**Point defects in crystals that contain selenium: calculated distance to the site's neighbours, change in volume per atom and maximum gap near the Fermi level**

Calculations with PBEsol in the unnamed code give the distance to the site's neighbours, change in volume per atom and maximum gap near the Fermi level listed below for 9 point defects in crystals that contain selenium.

```
crystal       crystal structure                                                                 defect  mean distance to neighbours (Å)  change in volume (%)  max. gap near the Fermi level (eV)
Cd2SeS                    P-4m2                                              I-doped, cell of 32 atoms                            2.991                   3.5                                0.68
CdAg2SnSe2S2               Fmm2                                             Br-doped, cell of 32 atoms                            2.862                   2.2                                0.28
Mg2Cd3Se5                 I-4m2                                              I-doped, cell of 50 atoms                            2.987                   1.9                                1.19
Mg2SeS                     C2/m  Br-doped, −2.4% biaxial strain in the (11-20) plane, cell of 36 atoms                            2.789                   1.5                                1.69
Zn2SeS                      R3m                                             Mg-doped, cell of 28 atoms                            2.480                   1.2                                1.53
MgHgTeSe                    R3m                                             Sb-doped, cell of 28 atoms                            2.733                   0.9                                0.35
Zn5HgSeS5                  P3m1                                              P-doped, cell of 48 atoms                            2.298                   0.0                                0.96
ZnSe                   wurtzite                                                                 25% As                            2.452                  -0.7                                0.36
InAg2BSe4                   I-4                                             Ga-doped, cell of 32 atoms                            2.447                  -1.5                                0.53
```

Of all crystals listed, Br-doped Mg2SeS has the largest maximum gap near the Fermi level (1.69 eV), while Br-doped CdAg2SnSe2S2 has the smallest (0.28 eV). In this set of crystals, the maximum gap near the Fermi level does not follow the change in volume per atom in any recognizable way.